**Computed formation energy, density and mean nearest-neighbour distance for a set of crystals that contain chlorine**

This entry collects the formation energy, density and mean nearest-neighbour distance of 9 crystals that contain chlorine. The values are results of PET-MAD-S 1.6 calculations performed with UPET. The column of mean atomic mass is derived from the chemical formulae rather than from the calculations.

| crystal | structure | formation energy (eV/atom) | density (g/cm³) | mean atomic mass (u) | mean nearest-neighbour distance (Å) |
|---|---|---|---|---|---|
| Ca2SbCl | P3m1 | −1.72 | 2.89 | 59.34 | 2.8880 |
| Ta2Cl | C2/m | −0.22 | 12.78 | 132.45 | 2.6170 |
| PdSnCl6 | R-3 | −0.82 | 3.86 | 54.73 | 2.4760 |
| Pb2SbCl | P4/mmm | −0.40 | 7.46 | 142.90 | 3.1153 |
| Cs2TeI3Cl3 | Fmm2 | −1.31 | 4.04 | 97.83 | 2.9999 |
| Na3I2Cl | P-3m1 | −1.75 | 3.40 | 59.70 | 3.0406 |
| PbCl2 | Pnma | −1.41 | 5.74 | 92.70 | 2.8524 |
| CsRbSCl6 | P4_2/mmc | −1.24 | 2.96 | 51.46 | 2.6070 |
| K2PdCl4 | P4/mmm | −1.64 | 2.66 | 46.63 | 2.5825 |

- Taken as a whole, the table shows a higher density for crystals whose formation energy is higher.
- The tendency does not hold for PdSnCl6 and PbCl2. With a formation energy of −0.82 eV/atom, PdSnCl6 lies above PbCl2 at −1.41 eV/atom, yet the density of PdSnCl6 is lower, with 3.86 g/cm³ against 5.74 g/cm³.
- The formation energy ranges from −1.75 eV/atom for Na3I2Cl to −0.22 eV/atom for Ta2Cl.